Table of elastic constant C44, elastic constant C12 and elastic constant C11 for crystals of two elements

Below are the elastic constant C44, elastic constant C12 and elastic constant C11 for 15 crystals of two elements. All values come from optB88-vdW calculations that I ran in CP2K 2026.2.

| crystal | structure | C44 (GPa) | C12 (GPa) | C11 (GPa) |
|---|---|---|---|---|
| AuI | P4_2/ncm | 7.98 | 10.7 | 29.99 |
| CdSe | zinc blende | 19.32 | 41.5 | 56.44 |
| InS | R3m | 11.23 | 24.0 | 72.76 |
| ZnS | zinc blende | 42.34 | 58.3 | 96.34 |
| AlP | zinc blende | 64.97 | 59.3 | 128.49 |
| CaS | rock salt | 35.57 | 23.1 | 136.73 |
| ZnS | rock salt | 52.27 | 61.5 | 141.74 |
| MgS | rock salt | 61.90 | 35.7 | 152.47 |
| ScPt | CsCl type | 55.38 | 123.3 | 183.25 |
| TaAs | I4_1md | 82.36 | 145.3 | 276.09 |
| ScPt3 | Cu3Au type | 114.78 | 155.8 | 293.34 |
| BP | zinc blende | 185.69 | 68.2 | 340.35 |
| NbN | NiAs type | 248.53 | 257.8 | 455.61 |
| TiC | rock salt | 171.05 | 122.1 | 518.30 |
| ReO3 | ReO3 type | 69.42 | 53.4 | 632.95 |

The elastic constant C11 ranges from 29.99 GPa for AuI to 632.95 GPa for ReO3. In general, a higher elastic constant C11 goes with a higher elastic constant C44 in this set, with some exceptions. One exception is ReO3: its elastic constant C11 is higher than that of BP (632.95 GPa against 340.35 GPa), yet its elastic constant C44 is lower (69.42 GPa against 185.69 GPa). I split the table into the 5 crystals that contain sulfur and the remainder. The mean elastic constant C11 is 120.01 GPa in the first group and 291.48 GPa in the second.